Calculated values (PBEsol, VASP) of the surface energy, electron affinity, minimum direct gap and mean nearest-neighbour distance are tabulated for 8 films with (11-20) faces.

| crystal | crystal structure | film | surface energy (J/m²) | electron affinity (eV) | minimum direct gap (eV) | mean nearest-neighbour distance (Å) |
|---|---|---|---|---|---|---|
| Ga5As3P2(11-20) | R3m | 5.9 Å | 0.787 | 4.95 | 0.468 | 2.390 |
| In2PN(11-20) | R3m | 5.7 Å | 0.720 | 4.60 | 0.710 | 2.213 |
| GaAlAs2(11-20) | R3m | 8.0 Å | 0.748 | 4.21 | 1.411 | 2.436 |
| Al3GaSb4(11-20) | R3m | 8.7 Å | 0.603 | 4.19 | 1.080 | 2.654 |
| Ge4SnTe2S3(11-20) | R3m | 4.0 Å | 0.229 | 3.89 | 1.045 | 2.514 |
| AlGa4Sb5(11-20) | R3m | 4.3 Å | 0.481 | 3.88 | 1.267 | 2.611 |
| Ca2SbCl(11-20) | P3m1 | 9.2 Å | 0.502 | 2.80 | 1.291 | 2.814 |
| BaS(11-20) | NiAs type | 6.6 Å | 0.701 | 2.40 | 1.527 | 3.020 |

A tendency is seen for the mean nearest-neighbour distance to be smaller in crystals whose electron affinity is larger. Against the tendency, the mean nearest-neighbour distance of Ga5As3P2(11-20) is larger than that of In2PN(11-20) (2.390 Å against 2.213 Å), although Ga5As3P2(11-20) has the larger electron affinity (4.95 eV against 4.60 eV). Electron affinity: maximum for Ga5As3P2(11-20) (4.95 eV), minimum for BaS(11-20) (2.40 eV).